Listed are 14 films with (110) faces. For each, electron affinity and band gap were calculated with RPBE, using VASP. Input structures: relaxed with PBE.

| crystal | crystal structure | film | electron affinity (eV) | band gap (eV) |
|---|---|---|---|---|
| ZnO(110) | zinc blende | 8.2 Å | 4.49 | 1.29 |
| CdTe(110) | zinc blende | 4.7 Å | 3.32 | 2.01 |
| K3Ag2Cl5(110) | – | 11 Å, Ag at the surface | 4.48 | 2.43 |
| InBi(110) | zinc blende | 4.8 Å | 3.53 | 0.77 |
| ScN(110) | rock salt | 9.6 Å | 2.72 | 0.53 |
| SrS(110) | rock salt | 12.8 Å | 1.83 | 2.22 |
| BeSiN2(110) | I-42d | 5.8 Å | 3.12 | 2.99 |
| TiSiO4(110) | I4_1md | 4.4 Å | 4.57 | 3.34 |
| KCl(110) | – | 11 Å, K at the surface | 1.40 | 4.29 |
| AgCl(110) | rock salt | 11.9 Å | 4.40 | 1.22 |
| SiGe(110) | zinc blende | 6.0 Å, H-capped | 3.09 | 1.62 |
| SiO2(110) | rutile | 15.0 Å | 4.01 | 3.76 |
| InAs(110) | – | 13 Å, As at the surface | 4.23 | 0.56 |
| HfSiO4(110) | F-43m | 8.7 Å | 5.15 | 0.65 |

In this table, band gap does not follow electron affinity in any clear way.